Here are 7 crystals that contain ruthenium with their volume per atom and Drude plasma energy. The values were calculated with PBEsol, using VASP 6.6.1. Only the mean atomic mass is not a calculated value here. It is taken from the formula of each crystal.

\begin{tabular}{lrrrr}
\hline
crystal & structure & volume per atom (Å³) & Drude plasma energy (eV) & mean atomic mass (u) \\
\hline
NiRhRu & I4mm & 12.5 & 6.6 & 87.56 \\
PdRu & C2/m & 13.9 & 5.6 & 103.75 \\
Al3NiRu2 & Cmmm & 12.7 & 4.8 & 56.96 \\
CoRu2 & P-62m & 12.3 & 4.7 & 87.02 \\
Ti2RuOs & Heusler & 14.2 & 4.6 & 96.76 \\
AlRu & P3m1 & 14.1 & 4.1 & 64.03 \\
BaRu2P2 & I4/mmm & 19.2 & 3.4 & 80.28 \\
\hline
\end{tabular}

The Drude plasma energy ranges from 3.4 eV for BaRu2P2 up to 6.6 eV for NiRhRu. On the whole, the Drude plasma energy goes down as the volume per atom goes up: where the volume per atom is larger, the Drude plasma energy is mostly lower. Compare PdRu with CoRu2: the volume per atom is 13.9 Å³ for PdRu and 12.3 Å³ for CoRu2, so PdRu has the larger volume per atom. Even so, its Drude plasma energy of 5.6 eV is higher than the 4.7 eV of CoRu2.